Computed band gap and Young's modulus for crystals that contain oxygen

Using the unnamed code at the PBE level, the band gap and Young's modulus were worked out for 10 crystals that contain oxygen, as the table shows.

| crystal | band gap (eV) | Young's modulus (GPa) |
|---|---|---|
| CaHfAl2O6 (P4/mmm) | 2.21 | 322.1 |
| Hf2SiGeO8 (Cmmm) | 1.53 | 300.4 |
| BaSrHf2O6 (Fm-3m) | 3.69 | 243.4 |
| BaNbO3 (cubic perovskite) | 0.00 | 227.3 |
| Ge3PbO8 (Cmmm) | 0.00 | 221.2 |
| BaHfSO2 (P4/mmm) | 2.11 | 174.7 |
| GeSn3O8 (P-4m2) | 0.76 | 136.1 |
| ScZn4InO7 (P6_3/mmc) | 1.24 | 128.2 |
| Zr3TiO8 (C222) | 2.93 | 117.2 |
| Nb2O5 (Pbam) | 2.49 | 46.1 |

For the 3 crystals that contain germanium, the average band gap was 0.76 eV. The remaining crystals averaged 2.10 eV. Knowing the band gap of a crystal here said little about its Young's modulus.